For 9 films with (010) faces that contain oxygen, I calculated the ionisation energy, surface energy, mean nearest-neighbour distance and electron affinity with PBE, using VASP. The values are collected below.

| crystal | crystal structure | film | ionisation energy (eV) | surface energy (J/m²) | mean nearest-neighbour distance (Å) | electron affinity (eV) |
|---|---|---|---|---|---|---|
| HfTiO4(010) | P2_1/m | 5.5 Å | 7.30 | 0.911 | 1.87 | 3.713 |
| HfO2(010) | Pca2_1 | 15.2 Å | 7.05 | 1.796 | 2.06 | 3.479 |
| Li2CuO2(010) | Immm | 5.6 Å | 3.58 | 0.594 | 1.91 | 3.483 |
| TiGeO4(010) | Cmmm | 13.0 Å | 7.75 | 0.725 | 1.88 | 6.384 |
| YTaO4(010) | C2/c | 5.5 Å | 7.06 | 1.228 | 1.93 | 3.014 |
| In2O3(010) | Pbcn | 11.2 Å | 6.37 | 1.238 | 2.14 | 6.142 |
| ZrHfO4(010) | P2_1/c | 9.8 Å | 7.62 | 1.114 | 2.01 | 3.575 |
| SiO2(010) | Cc | 4.4 Å | 8.26 | 0.544 | 1.64 | 2.910 |
| Li3Zn2SbO6(010) | C2/m | 4.6 Å | 5.45 | 0.920 | 1.97 | 3.373 |

The largest mean nearest-neighbour distance in the table belongs to In2O3(010) (2.14 Å), and the smallest to SiO2(010) (1.64 Å). The mean nearest-neighbour distance and the surface energy broadly rise together. Crystals with a larger mean nearest-neighbour distance mostly also have a higher surface energy. One departure from the trend: Li2CuO2(010) has a larger mean nearest-neighbour distance than HfTiO4(010) (1.91 Å versus 1.87 Å), while its surface energy is lower (0.594 J/m² versus 0.911 J/m²).